The following table covers 7 crystals of space group R32 that contain selenium. It shows their calculated lattice parameter a and density, obtained with PBE in Quantum ESPRESSO 7.5. The mean atomic mass follows from the formula alone. No calculation of the crystal is needed for it. PBE usually gives volumes slightly larger than measured ones. The densities are therefore slightly too low.

```
crystal,mean atomic mass (u),a (Å),density (g/cm³)
CsLiNb2Se6,80,7.082,5.23
RbLiNb2Se6,75,7.044,5.00
NaLiNb2Se6,69,6.934,4.83
AlInSe3,76,6.755,5.28
AlGaSe3,67,6.529,5.10
Fe6TeSe5,71,6.397,6.67
Ni3Se2,67,6.040,7.25
```

The lattice parameter a and the density tend to move in opposite directions. A crystal with a larger lattice parameter a usually has a lower density. Not every pair fits. Compare CsLiNb2Se6 (lattice parameter a 7.082 Å, density 5.23 g/cm³) with NaLiNb2Se6 (lattice parameter a 6.934 Å, density 4.83 g/cm³). The lattice parameter a is larger for CsLiNb2Se6, and yet the density is higher. Of all the crystals here, Ni3Se2 has the highest density, with 7.25 g/cm³. The lowest density is found for NaLiNb2Se6, with 4.83 g/cm³.